# Crystals that contain tellurium: band gaps

Using VASP 6.6.1 with r2SCAN+rVV10, we calculated the band gaps of 8 crystals that contain tellurium. The results are tabulated here. The structures used here come from relaxations with PBE+D3(BJ). The formula alone determines the mean atomic mass listed in the table.

\begin{tabular}{lrrr}
\hline
crystal & structure & mean atomic mass (u) & band gap (eV) \\
\hline
In4TeSeS2 & Cm & 91 & 0.87 \\
CdTe & P3m1 & 120 & 0.86 \\
Bi3SbTe5Se & Pm & 147 & 0.41 \\
Bi3SbTe5Se & Cm & 147 & 0.28 \\
VTeS & P-3m1 & 70 & 0.00 \\
NbTeSe & P-6m2 & 100 & 0.00 \\
PtMoTe2S2 & P-6m2 & 102 & 0.00 \\
HfPtTe2Se2 & Pm & 131 & 0.00 \\
\hline
\end{tabular}

Within this table, band gap gives little indication of mean atomic mass.